The table lists the maximum atomic spin moment and defect formation energy of 10 point defects in crystals that contain potassium. We calculate all values with PBEsol in VASP.

| crystal | crystal structure | defect | max. spin moment of an atom (μB) | defect formation energy (eV) |
|---|---|---|---|---|
| K2SiF6 | Fm-3m | F vacancy, cell of 35 atoms | 0.2 | 6.26 |
| CsKCl2 | Cmcm | Cl vacancy (7-fold site), cell of 31 atoms | 0.0 | 4.24 |
| KICl2 | P2_1/c | I vacancy (2-fold site), cell of 31 atoms | 0.3 | 1.64 |
| K2SnO3 | Pnma | Sn vacancy, cell of 23 atoms | 0.4 | 8.00 |
| KCl | Immm | K vacancy, −1% biaxial strain in the (110) plane, cell of 31 atoms | 0.1 | 1.36 |
| K2Na3F5 | R-3m | H interstitial, cell of 31 atoms | 0.3 | 2.82 |
| K4Br2O | I4/mmm | K vacancy (14-fold site), cell of 34 atoms | 0.2 | 1.99 |
| K4NaCl5 | I4/m | H interstitial, cell of 31 atoms | 0.3 | 2.28 |
| CsKIBr | Pmm2 | K vacancy, +1% biaxial strain in the (100) plane, cell of 31 atoms | 0.1 | 4.15 |
| KFeSe2 | C2/c | Se vacancy, cell of 31 atoms | 2.7 | 2.10 |

The defect formation energy does not follow the maximum atomic spin moment in any clear way here. The highest defect formation energy we find is that of the Sn vacancy in K2SnO3, 8.00 eV, and the lowest defect formation energy is that of the K vacancy in KCl, 1.36 eV.